Results for crystals that contain zinc: minimum direct gaps

The following 13 crystals that contain zinc are shown with minimum direct gaps. The calculations used r2SCAN+rVV10 and were run in VASP. Before these calculations, all crystal structures had been relaxed with PBE. The mean atomic mass needs no calculation. The formula alone fixes it.

<table>
<tr><th>crystal</th><th>structure</th><th>minimum direct gap (eV)</th><th>mean atomic mass (u)</th></tr>
<tr><td>MgZnTe2</td><td>P3m1</td><td>1.90</td><td>86</td></tr>
<tr><td>ZnCdSn2O6</td><td>R3</td><td>1.75</td><td>51</td></tr>
<tr><td>MgZnO2</td><td>R3m</td><td>2.06</td><td>30</td></tr>
<tr><td>Zn2SiSnO6</td><td>R3</td><td>2.85</td><td>37</td></tr>
<tr><td>ZnSiO3</td><td>C2/m</td><td>3.21</td><td>28</td></tr>
<tr><td>La2TiZnO6</td><td>R-3</td><td>3.47</td><td>49</td></tr>
<tr><td>ZnSnO3</td><td>R3c</td><td>1.57</td><td>46</td></tr>
<tr><td>ZnCdSnO4</td><td>Pmc2_1</td><td>0.96</td><td>51</td></tr>
<tr><td>HfZn2SiO6</td><td>R3</td><td>3.98</td><td>43</td></tr>
<tr><td>BaZnSe2</td><td>P3m1</td><td>1.33</td><td>90</td></tr>
<tr><td>MgZn3O4</td><td>Pm-3m</td><td>2.87</td><td>36</td></tr>
<tr><td>Zn3Cd2Hg3S8</td><td>P3m1</td><td>0.59</td><td>80</td></tr>
<tr><td>Zn2TeSe</td><td>P3m1</td><td>0.88</td><td>84</td></tr>
</table>

A larger minimum direct gap goes with a lower mean atomic mass in most cases here. La2TiZnO6 and MgZnO2 go against this. The minimum direct gap of La2TiZnO6 is larger, 3.47 eV against 2.06 eV. Yet its mean atomic mass is higher, 49 u against 30 u. Such calculations leave open whether the crystals can be made. Some of them have not gone beyond paper.